**Point defects in crystals that contain tin: change in volume per atom and substitution energy**

For 12 point defects in crystals that contain tin, the change in volume per atom and substitution energy were calculated with PET-OMAD-S in UPET 0.3.1, and the results are collected below.

| crystal | crystal structure | defect | change in volume (%) | substitution energy (eV) |
|---|---|---|---|---|
| SnSeS | I4_1md | Bi-doped, cell of 24 atoms | 1.758 | 0.9 |
| SnC | R-3m | Sb-doped, cell of 28 atoms | 0.385 | 0.8 |
| Au6GeSn | Pmm2 | Sb-doped, cell of 32 atoms | 0.275 | 0.5 |
| CuAu5Sn6 | C2/m | Ag-doped, cell of 36 atoms | -0.043 | 0.4 |
| HfSiSn2O8 | Cmm2 | Ge-doped, cell of 48 atoms | -1.438 | 0.4 |
| GaCu6Sn | P-6m2 | Zn-doped, cell of 48 atoms | -0.185 | 0.1 |
| Ba5Ga5Sn | P-6m2 | Y-doped, cell of 33 atoms | -2.334 | 0.1 |
| Si3Sn | C2/m | Al-doped, cell of 32 atoms | -1.269 | -0.1 |
| GeSn2C | R3m | In-doped, cell of 28 atoms | -0.415 | -0.1 |
| Zn3Sn2PbP6 | P-4m2 | Se-doped, cell of 24 atoms | 1.856 | -0.2 |
| Si5Sn3 | P1 | Al-doped, cell of 32 atoms | 0.402 | -0.3 |
| Si3Ge2Sn2C3 | P3m1 | N-doped, cell of 30 atoms | 0.169 | -0.8 |

Knowing the change in volume per atom of one of these crystals tells us little about its substitution energy. We treat the defects as neutral, and their energies are taken relative to the pure elements with which atoms are exchanged.